Density and mean nearest-neighbour distance computed for crystals that contain oxygen

What follows is a table of density and mean nearest-neighbour distance for 9 crystals that contain oxygen, computed with CHGNet 0.3.0 in the chgnet package. Unlike the other columns, the mean atomic mass is simply worked out from the formula and is not a computed result.

```
crystal                    density (g/cm³)  mean nearest-neighbour distance (Å)  mean atomic mass (u)
MnCO3 (R-3c)                         3.518                               1.4863                    23
SrSb2O6 (P-31m)                      5.288                               2.0821                    47
Hf2TiMoO8 (Cm)                       6.221                               1.9460                    52
Ti3SiO8 (Cmmm)                       4.159                               1.8763                    25
ZrSO (P2_13)                         4.803                               2.2702                    46
TiTaO4 (P-4m2)                       7.547                               1.9679                    49
Hg3WPb3Sb2O14 (P321)                 7.476                               2.0273                    82
TiTaO4 (I-4m2)                       6.468                               1.9962                    49
RuPbO3 (cubic perovskite)            9.242                               2.1658                    71
```

The density ranges from 3.518 g/cm³ for MnCO3 up to 9.242 g/cm³ for RuPbO3. On the whole, the mean atomic mass goes up with the density: where the density is higher, the mean atomic mass is mostly higher too. The tendency does not hold for TiTaO4 (P-4m2) and Hf2TiMoO8. Although TiTaO4 (P-4m2) has a higher density (7.547 g/cm³ against 6.221 g/cm³), its mean atomic mass (49 u) is lower than that of Hf2TiMoO8 (52 u). Hf2TiMoO8 is less dense than TiTaO4 (P-4m2) even with its heavier atoms. The whole explanation is volume: Hf2TiMoO8 has 13.99 Å³ per atom, TiTaO4 (P-4m2) has 10.74 Å³. Density being mean atomic mass over volume per atom, the larger volume decides it. Although TiTaO4 (P-4m2) and Hg3WPb3Sb2O14 hardly differ in density (7.547 g/cm³, 7.476 g/cm³), they differ clearly in mean atomic mass (49 u, 82 u).